**Crystals that contain antimony: density and formation energy**

For 13 crystals that contain antimony, the density and formation energy were calculated with SevenNet-0 using SevenNet 0.13.0, and the results are collected in the table below. It should be kept in mind that the mean atomic mass follows from the formula and is therefore not an outcome of the calculations.

```
crystal	structure	density (g/cm³)	mean atomic mass (u)	formation energy (eV/atom)
In4SbN3	Pmm2	6.52	77.9	0.1942
Al2InBSb3P	Amm2	4.69	72.0	0.0065
BiSb	R3m	8.05	165.4	-0.0015
AlSb	rock salt	5.20	74.4	-0.0107
GaInSbP	Pmm2	5.00	84.3	-0.1646
Ga5Sb4As	Imm2	5.27	91.1	-0.1714
GaInSbAs	R3m	5.31	95.3	-0.1994
Ga2SbP	P3m1	4.88	73.0	-0.2195
MnPtSb	half-Heusler	10.19	123.9	-0.3843
Al6Sb2AsP3	Pm	3.34	47.8	-0.4239
Mg4SbI2N	I-4m2	4.09	60.8	-0.4983
Ba3SrBiSb	Imm2	5.26	138.4	-0.9199
LaScSb2O6	R3m	4.69	52.3	-2.3877
```

As a general tendency, rather than a rule, the crystals with a higher mean atomic mass are also those with a higher density. The tendency does not hold for Ba3SrBiSb and In4SbN3. The mean atomic mass is 138.4 u for Ba3SrBiSb and 77.9 u for In4SbN3, but the density of Ba3SrBiSb, 5.26 g/cm³, is lower than the 6.52 g/cm³ of In4SbN3. The lower density of Ba3SrBiSb compared with In4SbN3 follows entirely from the space its atoms occupy. The volume per atom of Ba3SrBiSb is 43.730 Å³, whereas that of In4SbN3 is 19.831 Å³, and this difference outweighs the heavier atoms of Ba3SrBiSb, since density equals mean atomic mass divided by volume per atom.